### Density and volume per atom across crystals of space group Cm

VASP 6.6.1 calculations at the PBE level gave the density and volume per atom of the 7 crystals of space group Cm listed here. Unlike the other columns, the mean atomic mass follows directly from the formula.

```
crystal     density (g/cm³)  volume per atom (Å³)  mean atomic mass (u)
Cd3Sn2Pb11            9.803                 30.21                   178
PbSe                  7.808                 30.43                   143
PbS                   7.268                 27.33                   120
PbO                  10.294                 18.00                   112
InP                   4.575                 26.46                    73
Sr4O3                 3.526                 26.81                    57
Al3BiO3               5.246                 15.28                    48
```

The density is highest for PbO (10.294 g/cm³) and lowest for Sr4O3 (3.526 g/cm³). Crystals with a higher density mostly have a higher mean atomic mass. PbO runs against this: its density is higher than that of PbSe (10.294 g/cm³ against 7.808 g/cm³), but its mean atomic mass is lower (112 u against 143 u). Despite heavier atoms, PbSe has the lower density. Each atom occupies 30.43 Å³ against 18.00 Å³ for PbO, and since density is mean atomic mass over volume per atom, the larger volume explains the result. Mean density: 8.793 g/cm³ for the 4 crystals that contain lead, 4.449 g/cm³ for the rest.